The table below gives the density and volume per atom of 7 crystals of space group Cmcm that contain zirconium, calculated with PBE in the unnamed code.

```
crystal   density (g/cm³)  volume per atom (Å³)
Zr                    6.5                  23.4
BaZr2O5               4.9                  16.8
Zr3W                  9.1                  20.8
ZrSi2                 4.9                  16.8
Zr3H                  6.4                  17.8
ZrC2                  6.3                  10.1
ZrHf2Ge3              9.9                  18.6
```

There is a general tendency for the volume per atom to be larger where the density is higher. For ZrHf2Ge3 and Zr the tendency is reversed. The density is 9.9 g/cm³ for ZrHf2Ge3 and 6.5 g/cm³ for Zr, while the volume per atom is 18.6 Å³ and 23.4 Å³, so that the volume per atom of ZrHf2Ge3 is smaller despite its higher density. To obtain the density, one divides the mean atomic mass (in u) by the volume per atom (in Å³) and multiplies the result by 1.6605, which gives g/cm³.